The following values of the mean nearest-neighbour distance, electron affinity and ionisation energy refer to 6 films that contain tellurium and were obtained from r2SCAN calculations performed with GPAW 26.7.0.

| crystal | crystal structure | film | mean nearest-neighbour distance (Å) | electron affinity (eV) | ionisation energy (eV) |
|---|---|---|---|---|---|
| MgCdHgTe3(010) | Imm2 | 4.6 Å | 2.750 | 3.62 | 5.616 |
| CdTe(11-20) | wurtzite | 6.9 Å | 2.778 | 3.47 | 5.715 |
| Cs2TeCl6(111) | Fm-3m | 12.0 Å | 2.797 | 3.22 | 6.194 |
| SnPb2Te2Se(11-20) | P-3m1 | 4.4 Å | 2.883 | 3.40 | 4.696 |
| SrCaTe2(110) | P4/mmm | 19.4 Å | 3.234 | 2.58 | 4.748 |
| K2Te(111) | antifluorite | 9.5 Å | 3.521 | 1.07 | 3.636 |

- The mean nearest-neighbour distance ranges from 2.750 Å for MgCdHgTe3(010) to 3.521 Å for K2Te(111).
- The mean nearest-neighbour distance and the electron affinity tend to move in opposite directions: where the mean nearest-neighbour distance is larger, the electron affinity is mostly smaller.
- The tendency does not hold for SnPb2Te2Se(11-20) and Cs2TeCl6(111). With a mean nearest-neighbour distance of 2.883 Å, SnPb2Te2Se(11-20) exceeds Cs2TeCl6(111) (2.797 Å) in this respect, but its electron affinity of 3.40 eV is larger than that of Cs2TeCl6(111), which is 3.22 eV.